## Crystals that contain boron, calculated mean nearest-neighbour distances

We calculated the mean nearest-neighbour distances of 18 crystals that contain boron with PET-MAD-S 1.6, using UPET. The results are collected in the table. The mean atomic mass in the table was taken from the formula, not calculated.

| crystal | mean nearest-neighbour distance (Å) | mean atomic mass (u) |
|---|---|---|
| ScPt3B (Pm-3m) | 2.29 | 128 |
| GaIn2B3Sb6 (P3m1) | 2.43 | 89 |
| InBSbN (Cm) | 1.77 | 65 |
| Ga2BAs3 (P3m1) | 2.26 | 63 |
| NaBBr4 (Cmcm) | 2.18 | 59 |
| FeNiB2 (Pmn2_1) | 1.94 | 34 |
| AlGaBP3 (Imm2) | 2.20 | 33 |
| Al2B2SbN3 (Amm2) | 1.65 | 30 |
| Ca4Si6BC (R3) | 2.31 | 29 |
| BCl3 (P6_3/m) | 2.16 | 29 |
| BSi2N (Pmm2) | 1.79 | 20 |
| B6P5N (P31m) | 1.81 | 19 |
| Al2BN3 (P6_3mc) | 1.72 | 18 |
| BPO4 (P1) | 1.46 | 18 |
| B7P3N4 (R3m) | 1.66 | 16 |
| AlB2N3 (P6_3mc) | 1.60 | 15 |
| AlB2N3 (I-4m2) | 1.65 | 15 |
| AlB5N6 (P3m1) | 1.58 | 14 |

The mean nearest-neighbour distance was largest for GaIn2B3Sb6 (2.43 Å) and smallest for BPO4 (1.46 Å). In most cases, the crystals with the larger mean nearest-neighbour distance also showed the higher mean atomic mass.

An exception to this was found in Ca4Si6BC compared with InBSbN: 2.31 Å against 1.77 Å for the mean nearest-neighbour distance, which is larger for Ca4Si6BC, but 29 u against 65 u for the mean atomic mass, which is lower for Ca4Si6BC. B6P5N and Al2B2SbN3 also went against the trend: B6P5N had the larger mean nearest-neighbour distance (1.81 Å against 1.65 Å), yet its mean atomic mass was lower than that of Al2B2SbN3 (19 u against 30 u). Although their mean nearest-neighbour distances were close, 2.29 Å for ScPt3B and 2.31 Å for Ca4Si6BC, the mean atomic mass differed clearly: 128 u against 29 u.